Below are transverse speed of sound, Young's modulus and elastic constant C12 of 9 crystals of four elements. None of the values is measured. They were computed in MACE with MACE-MPA-0. Mean atomic mass comes from the chemical formula, not from the calculations. Whether each crystal can be made is not shown here. Some are purely hypothetical.

```
crystal      structure  transverse speed of sound (km/s)  Young's modulus (GPa)  mean atomic mass (u)  C12 (GPa)
Mg6CdTe5Se2        R3m                               1.9                  36.14                    75       29.9
Ba2NaBrO6        Fm-3m                               2.7                 100.03                    47       46.0
ScAgSO            P3m1                               1.9                  43.50                    50       69.2
Mg4SiSnO8         P3m1                               2.5                  64.15                    27       81.1
NaZr2BiO6           R3                               3.1                 145.17                    51       88.6
Mg2NbGeO6           R3                               3.7                 170.99                    31      107.2
YScIn2O6            R3                               3.3                 162.69                    46      130.8
TaNbAl2Fe4        R-3m                               3.8                 321.00                    69      160.4
TaAlW4Mo2       P4/mmm                               2.5                 253.31                   142      227.3
```

At the top of the elastic constant C12 range is TaAlW4Mo2, with 227.3 GPa. At the bottom is Mg6CdTe5Se2, with 29.9 GPa. The elastic constant C12 and the Young's modulus tend to rise together. Crystals with a higher elastic constant C12 mostly have a higher Young's modulus. ScAgSO goes against this trend. Its elastic constant C12 is higher than that of Ba2NaBrO6, 69.2 GPa against 46.0 GPa. Yet its Young's modulus is lower, 43.50 GPa against 100.03 GPa. Split the table by whether the crystals contain oxygen. The 6 that do average 87.2 GPa in elastic constant C12. The rest average 139.2 GPa.